# Ionisation energy, electron affinity and minimum direct gap for a set of films with (001) faces

Here you find 9 films with (001) faces with their ionisation energy, electron affinity and minimum direct gap, all calculated with PBEsol using VASP 6.6.1.

```
crystal         crystal structure                     film  ionisation energy (eV)  electron affinity (eV)  minimum direct gap (eV)
CdSb(001)                    Pbca                    8.5 Å                     4.5                    3.84                      0.8
AgCl(001)               rock salt                    8.2 Å                     5.4                    4.41                      2.5
Si2Te3O10(001)                  –   9 Å, Si at the surface                     6.4                    3.14                      3.3
Li3AgHN(001)                    –  10 Å, Ag at the surface                     4.8                    3.67                      1.1
Ge(001)                  P4_32_12          7.0 Å, H-capped                     5.2                    3.68                      1.6
LiI(001)                        –  15 Å, Li at the surface                     6.0                    1.74                      4.3
Na3PS4(001)                 I-43m                   13.8 Å                     5.7                    3.34                      2.4
LaSbO4(001)                  Pbcn                    7.7 Å                     6.3                    4.13                      2.2
LiAgCl2(001)                    –  11 Å, Li at the surface                     5.2                    3.31                      3.3
```

The minimum direct gap ranges from 0.8 eV for CdSb(001) up to 4.3 eV for LiI(001). A higher ionisation energy tends to come with a larger minimum direct gap here, although the pattern is not strict. Not every pair fits. The minimum direct gap of LaSbO4(001) is smaller than that of LiAgCl2(001) (2.2 eV against 3.3 eV), although the ionisation energy of LaSbO4(001) is higher (6.3 eV against 5.2 eV).